Results for point defects in crystals that contain hafnium: distance to the site's neighbours and change in volume per atom

Below are the distance to the site's neighbours and change in volume per atom of 13 point defects in crystals that contain hafnium. All values come from rev-vdW-DF2 calculations run in VASP.

```json
[
  {"crystal": "HfPt2SnSe8", "crystal structure": "P2/m", "defect": "Fe-doped, cell of 24 atoms", "mean distance to neighbours (Å)": 2.4917, "change in volume (%)": -2.168},
  {"crystal": "ZrHfTeSe3", "crystal structure": "P3m1", "defect": "S-doped, cell of 24 atoms", "mean distance to neighbours (Å)": 2.5420, "change in volume (%)": -1.302},
  {"crystal": "HfSeS", "crystal structure": "P-3m1", "defect": "12.5% P", "mean distance to neighbours (Å)": 2.5664, "change in volume (%)": -1.501},
  {"crystal": "HfTiS4", "crystal structure": "P-3m1", "defect": "Sn-doped, cell of 24 atoms", "mean distance to neighbours (Å)": 2.5749, "change in volume (%)": 2.812},
  {"crystal": "HfTiSe4", "crystal structure": "P-3m1", "defect": "Al-doped, cell of 24 atoms", "mean distance to neighbours (Å)": 2.5817, "change in volume (%)": -1.263},
  {"crystal": "ZrHfTa2Se8", "crystal structure": "P2/m", "defect": "12.5% As", "mean distance to neighbours (Å)": 2.6298, "change in volume (%)": -0.731},
  {"crystal": "HfNbTe4", "crystal structure": "P-6m2", "defect": "6.25% As", "mean distance to neighbours (Å)": 2.6311, "change in volume (%)": 0.936},
  {"crystal": "HfSnSe4", "crystal structure": "P-3m1", "defect": "Ga-doped, cell of 36 atoms", "mean distance to neighbours (Å)": 2.6315, "change in volume (%)": -1.816},
  {"crystal": "HfTe2", "crystal structure": "CdI2 type", "defect": "Ge-doped, cell of 27 atoms", "mean distance to neighbours (Å)": 2.7032, "change in volume (%)": -1.941},
  {"crystal": "ZrHfSe4", "crystal structure": "P-3m1", "defect": "25% Br, +1.5% biaxial strain in the (0001) plane", "mean distance to neighbours (Å)": 2.8146, "change in volume (%)": 1.571},
  {"crystal": "ZrHfTe2Se2", "crystal structure": "P-3m1", "defect": "Nb-doped, cell of 24 atoms", "mean distance to neighbours (Å)": 2.8309, "change in volume (%)": -1.847},
  {"crystal": "HfTiTe2Se2", "crystal structure": "Pm", "defect": "Sb-doped, cell of 24 atoms", "mean distance to neighbours (Å)": 2.8872, "change in volume (%)": -0.864},
  {"crystal": "ZrHf4Se10", "crystal structure": "P-3m1", "defect": "10% Sb", "mean distance to neighbours (Å)": 3.0251, "change in volume (%)": 0.763}
]
```

Sorting by change in volume per atom does not produce any recognizable order in the distance to the site's neighbours. The largest and smallest values of distance to the site's neighbours are found for ZrHf4Se10 with 10% Sb (3.0251 Å) and Fe-doped HfPt2SnSe8 (2.4917 Å) respectively.